Ionisation energy, band gap and electron affinity of films with (100) faces

This page collects 11 films with (100) faces together with their ionisation energy, band gap and electron affinity, which we calculated with HSE06@PBE using GPAW. These calculations start from structures that had already been relaxed with PBE.

```
crystal       crystal structure    film  ionisation energy (eV)  band gap (eV)  electron affinity (eV)
MgZnO2(100)              Pmn2_1   9.9 Å                    7.26            3.8                    3.47
ZnO(100)               P4_2/mnm  11.2 Å                    7.24            2.7                    4.59
Na2HgO2(100)             I4/mmm   3.5 Å                    4.48            3.2                    1.30
HfO2(100)                Pca2_1  10.6 Å                    8.29            5.9                    2.37
HfGeO4(100)               I-4m2   3.9 Å                    9.12            4.8                    4.37
KAlF4(100)                I-4m2  18.3 Å                   10.74            8.3                    2.46
MgZnF4(100)             P-42_1m   7.1 Å                   10.84            6.9                    3.91
GaAlAs2(100)              P-4m2  10.2 Å                    5.50            1.4                    4.08
ZrO2(100)              P4_2/nmc   3.6 Å                    7.41            5.4                    1.99
GaIn2N3(100)             Cmc2_1  10.4 Å                    5.89            1.3                    4.61
AlGaO3(100)                C2/m  11.8 Å                    8.18            4.7                    3.45
```

- Sorting the table by ionisation energy shows the band gap mostly rising with it, so crystals with a higher ionisation energy usually have a larger band gap.
- GaIn2N3(100) and Na2HgO2(100) break the pattern: GaIn2N3(100) has the higher ionisation energy of the two (5.89 eV versus 4.48 eV), and still its band gap (1.3 eV) is smaller than that of Na2HgO2(100) (3.2 eV).
- Of all the crystals in the table, MgZnF4(100) has the highest ionisation energy at 10.84 eV, while Na2HgO2(100) has the lowest at 4.48 eV.